Calculated values of Young's modulus and Poisson's ratio follow for 16 crystals of space group R3m that contain sulfur. Method: PET-OMAD-S. Program: UPET.

```
crystal	Young's modulus (GPa)	Poisson's ratio
ZnGa4As4S	92	0.26
Sn4TeSeS6	60	0.23
GeSnTeS	59	0.26
NiS	164	0.31
Cd2SeS	42	0.37
Cd4Te2SeS	41	0.35
MgCd3SeS3	44	0.37
Cd2Hg3Se2S3	39	0.38
ZnPbSeS	54	0.36
Pb4TeSeS2	62	0.29
Zn3Cd2SeS4	65	0.33
In2CS	81	0.31
ZnBeS2	112	0.28
Hg2SeS	39	0.38
MgCdS2	46	0.37
Zn2SeS	80	0.31
```

Sorting by Young's modulus roughly reverses the order by Poisson's ratio. A higher Young's modulus mostly means a lower Poisson's ratio. The trend fails for NiS and Sn4TeSeS6. Of the two, NiS has the higher Young's modulus, at 164 GPa against 60 GPa. Yet its Poisson's ratio of 0.31 is higher than the 0.23 of Sn4TeSeS6. Grouped by whether they contain cadmium: mean Poisson's ratio is 0.36 for the 6 that do and 0.30 for those that do not.